# Computed density of states near the Fermi level, substitution energy and change in volume per atom across point defects in crystals that contain silicon

For this screening we calculated the density of states near the Fermi level, substitution energy and change in volume per atom of 12 point defects in crystals that contain silicon using r2SCAN as implemented in the unnamed code, and the results are collected in the table.

\begin{tabular}{lrrrrr}
\hline
crystal & crystal structure & defect & DOS within 0.4 eV of the Fermi level (states/eV per atom) & substitution energy (eV) & change in volume (\%) \\
\hline
TiSi & Cmmm & Ta-doped, cell of 32 atoms & 0.54 & 0.628 & 0.615 \\
HfTiW2Si4 & Pm & Ge-doped, cell of 32 atoms & 0.52 & 0.623 & 0.545 \\
Sc4Ir7Si6 & Im-3m & Zr-doped, cell of 34 atoms & 0.39 & 0.070 & 0.195 \\
ZrHfTi2Si8 & Cm & V-doped, cell of 24 atoms & 0.32 & 1.061 & -1.135 \\
BaPtSi3 & I4mm & Ca-doped, cell of 25 atoms & 0.30 & -0.056 & -2.122 \\
HfSi2 & Cmcm & Sb-doped, cell of 30 atoms & 0.29 & 1.122 & 2.096 \\
Ni2Si3 & P6\_3/mmc & Co-doped, cell of 30 atoms & 0.28 & 0.129 & -0.193 \\
Co2PdPtSi4 & Pm & Au-doped, cell of 32 atoms & 0.24 & 1.674 & 2.249 \\
CoSi2 & fluorite & Ga-doped, cell of 24 atoms & 0.22 & 2.277 & 3.260 \\
WSi4C5 & R3m & Nb-doped, cell of 40 atoms & 0.20 & -1.017 & 0.661 \\
Si2GeC & P3m1 & P-doped, cell of 36 atoms & 0.18 & -0.735 & -0.637 \\
Si6GeC5 & Cm & As-doped, cell of 36 atoms & 0.14 & 1.630 & 4.342 \\
\hline
\end{tabular}

There is a general tendency for a larger change in volume per atom to come with a higher substitution energy, with some exceptions. Not every crystal fits, though. V-doped ZrHfTi2Si8 has a substitution energy of 1.061 eV against -1.017 eV for Nb-doped WSi4C5, but its change in volume per atom, at -1.135 %, is smaller than the 0.661 % of Nb-doped WSi4C5. For the 3 entries that contain carbon, the mean substitution energy comes to -0.041 eV, while the remaining crystals average 0.836 eV. The substitution energy spans from -1.017 eV for Nb-doped WSi4C5 up to 2.277 eV for Ga-doped CoSi2. We consider neutral defects only, with energies given for atoms exchanged with the pure elements.